Mean nearest-neighbour distance, Young's modulus, Poisson's ratio and transverse speed of sound for a set of crystals of space group R-3

The entries in the table are the mean nearest-neighbour distance, Young's modulus, Poisson's ratio and transverse speed of sound of 15 crystals of space group R-3, computed with MACE-MPA-0 in MACE.

| crystal | mean nearest-neighbour distance (Å) | Young's modulus (GPa) | Poisson's ratio | transverse speed of sound (km/s) |
|---|---|---|---|---|
| ScInB2O6 | 1.54 | 185.99 | 0.293 | 4.07 |
| Li2NbSbO6 | 2.00 | 223.15 | 0.218 | 4.32 |
| LaYAl2O6 | 2.01 | 286.28 | 0.247 | 4.45 |
| LiTa2AgO6 | 2.05 | 206.71 | 0.264 | 3.18 |
| TaAg2SbO6 | 2.10 | 187.87 | 0.302 | 2.98 |
| ZrCdO3 | 2.12 | 105.74 | 0.368 | 2.53 |
| ScIn3O6 | 2.12 | 171.29 | 0.319 | 3.23 |
| YScO3 | 2.13 | 180.42 | 0.300 | 3.92 |
| La4Zr2HfO12 | 2.16 | 175.76 | 0.289 | 3.14 |
| La4ZrHf2O12 | 2.16 | 182.65 | 0.287 | 3.07 |
| InCu3S3 | 2.41 | 62.21 | 0.311 | 2.13 |
| MgGeS3 | 2.42 | 64.81 | 0.345 | 2.70 |
| Pd3PtSe8 | 2.53 | 67.81 | 0.344 | 1.80 |
| W6Mo | 2.75 | 388.24 | 0.319 | 2.87 |
| PdPt3Te8 | 2.76 | 66.92 | 0.341 | 1.63 |

- The mean nearest-neighbour distance and the transverse speed of sound run roughly against each other: a larger mean nearest-neighbour distance usually comes with a lower transverse speed of sound.
- YScO3 and TaAg2SbO6 go against this trend. YScO3 has the larger mean nearest-neighbour distance of the two (2.13 Å against 2.10 Å), yet its transverse speed of sound, 3.92 km/s, is higher than that of TaAg2SbO6, 2.98 km/s.
- The transverse speed of sound ranges from 1.63 km/s for PdPt3Te8 to 4.45 km/s for LaYAl2O6.